Crystals of space group I-42m that contain oxygen: band gaps

For 7 crystals of space group I-42m that contain oxygen, the table reports the band gaps. These are calculated values: the unnamed code was used with r2SCAN throughout. The crystal structures had been relaxed with PBEsol before these calculations were made. Unlike the other columns, the mean atomic mass was not calculated but taken from the formula of each crystal.

| crystal | mean atomic mass (u) | band gap (eV) |
|---|---|---|
| SrRu2PbO6 | 59.3 | 0.00 |
| Hf3TiO8 | 59.3 | 3.83 |
| SrCaTa2O6 | 58.6 | 0.00 |
| LaLuAl2O6 | 46.4 | 4.40 |
| TiSn3O8 | 44.3 | 2.51 |
| SrCaRu2O6 | 42.6 | 0.00 |
| Zr3TiO8 | 37.5 | 3.85 |

There is no clear connection between the band gap and the mean atomic mass among these crystals. For the 3 crystals in the table that contain strontium, the band gap averages 0.00 eV, while the remaining crystals average 3.65 eV. Hf3TiO8 and Zr3TiO8 have nearly the same band gap (3.83 eV and 3.85 eV), but clearly different values of the mean atomic mass: 59.3 u and 37.5 u.